Films with (100) faces that contain silver, work function and density of states near the Fermi level

I ran LDA calculations in SIESTA 5.4.2 for 7 films with (100) faces that contain silver, and the table collects their work function and density of states near the Fermi level. The crystal structures were relaxed with PBEsol before these calculations.

| crystal | crystal structure | film | work function (eV) | DOS within 0.2 eV of the Fermi level (states/eV per atom) |
|---|---|---|---|---|
| BaCuAgGe2(100) | – | 9 Å, Cu at the surface | 3.436 | 0.444 |
| CuAgSn(100) | I4/mmm | 8.2 Å | 4.490 | 0.356 |
| Al4Ag(100) | C2/m | 4.1 Å | 3.938 | 0.388 |
| Hf4CuAg(100) | C2/m | 17.0 Å | 3.557 | 1.086 |
| CaAg(100) | Cmcm | 8.1 Å | 2.414 | 0.530 |
| Ag2SnTe3(100) | Imm2 | 6.8 Å | 5.025 | 0.372 |
| Ba2CoAg2Se2O2(100) | I4/mmm | 6.0 Å | 3.610 | 0.439 |

- Work function ranges from 2.414 eV for CaAg(100) up to 5.025 eV for Ag2SnTe3(100).
- I see a general tendency for a larger work function to go with a lower density of states near the Fermi level.
- One case against the trend: for Hf4CuAg(100) the work function is 3.557 eV and the density of states near the Fermi level is 1.086 states/eV per atom, for BaCuAgGe2(100) the work function is 3.436 eV and the density of states near the Fermi level is 0.444 states/eV per atom. The larger work function here comes with the higher density of states near the Fermi level.